**Table of volume per atom and density for crystals of space group P4/mmm**

Below are the volume per atom and density of 14 crystals of space group P4/mmm. The calculations used SevenNet-0+D3(BJ) as implemented in SevenNet. The mean atomic mass was obtained from the formula and is not an output of the runs.

```
crystal    mean atomic mass (u)  volume per atom (Å³)  density (g/cm³)
ScTaPb2O6                 73.63                  13.5              9.0
TiSnPb2O6                 67.70                  13.1              8.6
CaSn2PbO6                 58.07                  13.5              7.1
Sr6SnPbO2                 88.36                  27.1              5.4
NaTi2BiO6                 42.37                  11.6              6.0
BaSrHf2O6                 67.79                  14.3              7.9
BaCaTi2O6                 36.91                  12.2              5.0
Sr2ScTaO6                 49.71                  13.4              6.2
Sr2TaInO6                 56.70                  13.9              6.8
Ba2ZrPbO6                 66.91                  15.6              7.1
LaYAl2O6                  37.78                  10.5              6.0
Sr2ZrTiO6                 41.03                  13.3              5.1
K2CaH2I2                  53.44                  31.4              2.8
K2CaH2Br2                 40.01                  27.8              2.4
```

The mean atomic mass and the density tend to rise together: a higher mean atomic mass usually comes with a higher density. Sr6SnPbO2 and CaSn2PbO6 go against this tendency. Sr6SnPbO2 has the higher mean atomic mass (88.36 u against 58.07 u), yet its density is lower: 5.4 g/cm³ against 7.1 g/cm³. The lower density of Sr6SnPbO2 compared with CaSn2PbO6 comes from its larger volume per atom, 27.1 Å³ against 13.5 Å³. This outweighs the heavier atoms of Sr6SnPbO2. For the 4 entries that contain calcium, the mean density comes to 4.3 g/cm³. The other entries average 6.8 g/cm³. The density is highest for ScTaPb2O6, at 9.0 g/cm³, and lowest for K2CaH2Br2, at 2.4 g/cm³.